Computed values: lattice parameter a and Fermi velocity of crystals of the CsCl type

Calculations with revPBE in SIESTA 5.4.2 gave the lattice parameter a and Fermi velocity of 8 crystals of the CsCl type. These values are collected in the table.

```
crystal   a (Å)  mean Fermi velocity (×10⁵ m/s)
AlRh     3.0148                            5.44
AlAg     3.2736                            9.77
WMo      3.1850                            5.81
NiW      3.0149                            2.90
LaHg     3.9066                            3.40
PdPt     3.1615                            4.62
YCu      3.4820                            5.72
InMo     3.3510                            4.53
```

Knowing the Fermi velocity of a crystal in this table says little about its lattice parameter a. For AlAg, the Fermi velocity is 9.77 ×10⁵ m/s. No other crystal here reaches that. At the other end stands NiW, with 2.90 ×10⁵ m/s.